The density of states near the Fermi level and work function of films that contain copper

Calculations with PBE in SIESTA gave the density of states near the Fermi level and work function of 7 films that contain copper, which are collected in the table below. Prior to these calculations, PBEsol had been used to relax the crystal structures.

```
crystal          crystal structure    film  DOS within 0.2 eV of the Fermi level (states/eV per atom)  work function (eV)
Al3Cu4(11-20)                 R-3m   5.4 Å                                                      0.415                3.98
AlInCu(110)                   Fmmm   4.4 Å                                                      0.458                4.05
Al4CuRu(100)                P2_1/m  12.4 Å                                                      0.465                4.26
CuSe2(010)                    Pnnm   9.2 Å                                                      0.505                5.00
CuPtSn2(11-20)               P-3m1   6.2 Å                                                      0.438                4.12
NiCuSe2S2(110)                P2/m   5.8 Å                                                      0.599                5.06
CoCu3Sn4(10-10)              P-3m1  10.4 Å                                                      0.560                4.06
```

Crystals with a larger work function tended to have a higher density of states near the Fermi level as well. One exception was Al4CuRu(100), whose work function of 4.26 eV was larger than the 4.06 eV of CoCu3Sn4(10-10), while its density of states near the Fermi level, 0.465 states/eV per atom, was lower than that of CoCu3Sn4(10-10), 0.560 states/eV per atom.